## Exercise: comparing formation energy and band gap across crystals of space group P2_1/m

The values in the table are not measured but calculated: formation energy and band gap for 10 crystals of space group P2_1/m, obtained with PBEsol in CP2K 2026.2. No calculation is needed for the mean atomic mass, which is determined by the formula alone.

| crystal | formation energy (eV/atom) | band gap (eV) | mean atomic mass (u) |
|---|---|---|---|
| CdSO3 | −1.2396 | 2.4 | 38 |
| PbTeO3 | −1.0024 | 2.1 | 77 |
| SiGe2P4 | 0.2003 | 0.0 | 42 |
| Ag2PdSn | −0.1649 | 0.0 | 110 |
| ZrTi3Si4 | −0.8711 | 0.0 | 43 |
| RuMo3 | 0.2440 | 0.0 | 97 |
| SiGe2Sb4 | 0.3053 | 0.0 | 94 |
| Ni2SiGe | −0.4340 | 0.0 | 55 |
| Pd2SiGe | −0.5491 | 0.0 | 78 |
| Pt2SiGe | −0.6010 | 0.0 | 123 |

Here the band gap and the formation energy tend to move in opposite directions. Of the crystals in the table, SiGe2Sb4 has the highest formation energy, 0.3053 eV/atom, and CdSO3 the lowest, −1.2396 eV/atom. Going down the group, the formation energy falls at each step: Ni2SiGe −0.4340 eV/atom, Pd2SiGe −0.5491 eV/atom, Pt2SiGe −0.6010 eV/atom.